## Sulfur-doped crystals: distance to the site's neighbours, change in volume per atom, maximum gap near the Fermi level and substitution energy

Calculations with HSE06 in the unnamed code gave the distance to the site's neighbours, change in volume per atom, maximum gap near the Fermi level and substitution energy of the 18 sulfur-doped crystals listed here.

| crystal | crystal structure | defect | mean distance to neighbours (Å) | change in volume (%) | max. gap near the Fermi level (eV) | substitution energy (eV) |
|---|---|---|---|---|---|---|
| BeTe | zinc blende | S-doped, cell of 54 atoms | 2.201 | -1.47 | 2.726 | -0.745 |
| Cu3PSe4 | Pmn2_1 | S-doped, cell of 32 atoms | 2.276 | -1.02 | 1.354 | -0.160 |
| PbSe2 | I4/mcm | S-doped, cell of 24 atoms | 2.233 | -0.78 | 0.272 | 0.119 |
| GeSe2 | I-42d | S-doped, cell of 48 atoms | 2.241 | -0.41 | 2.671 | -0.075 |
| CaV2O6 | C2/m | S-doped, cell of 54 atoms | 2.044 | 0.06 | 3.369 | 2.854 |
| SiB3 | Imma | S-doped, cell of 32 atoms | 1.905 | 0.84 | 1.268 | -0.325 |
| LuVO4 | I4_1/amd | S-doped, cell of 36 atoms | 2.046 | 3.10 | 3.514 | 4.002 |
| NbGaO4 | C2/m | S-doped, cell of 36 atoms | 2.255 | 3.33 | 3.827 | 4.151 |
| BaGeB2O6 | R-3 | S-doped, cell of 40 atoms | 1.820 | 3.35 | 4.992 | 4.002 |
| YGaO3 | Pnma | S-doped, cell of 40 atoms | 2.405 | 3.48 | 4.887 | 4.509 |
| ScVO4 | I4_1/amd | S-doped, cell of 36 atoms | 2.044 | 3.59 | 3.203 | 4.072 |
| ZnGeO3 | Pnma | S-doped, cell of 40 atoms | 2.237 | 3.72 | 3.193 | 3.874 |
| BaAl2O4 | P6_322 | S-doped, cell of 42 atoms | 2.249 | 4.52 | 5.289 | 3.213 |
| TiAl2O5 | Cmcm | S-doped, cell of 48 atoms | 2.243 | 4.59 | 3.859 | 4.703 |
| Ti4Bi2O11 | C2/m | S-doped, cell of 34 atoms | 2.352 | 5.34 | 3.506 | 4.051 |
| Ca2SiO4 | I4/mmm | S-doped, cell of 35 atoms | 2.169 | 6.15 | 5.318 | 6.341 |
| BiVO4 | I4_1/amd | S-doped, cell of 36 atoms | 2.129 | 6.81 | 3.591 | 2.945 |
| SrSiO3 | cubic perovskite | S-doped, cell of 40 atoms | 2.273 | 9.10 | 4.011 | 5.331 |

As a tendency, the substitution energy was higher for crystals with a larger change in volume per atom. One exception was S-doped BiVO4: its change in volume per atom was larger than that of S-doped NbGaO4 (6.81 % against 3.33 %), yet its substitution energy was lower (2.945 eV against 4.151 eV). The mean change in volume per atom was 4.40 % for the 13 crystals that contain oxygen, and -0.57 % for the rest.

The defects were neutral, and their energies were for atoms exchanged with the pure elements.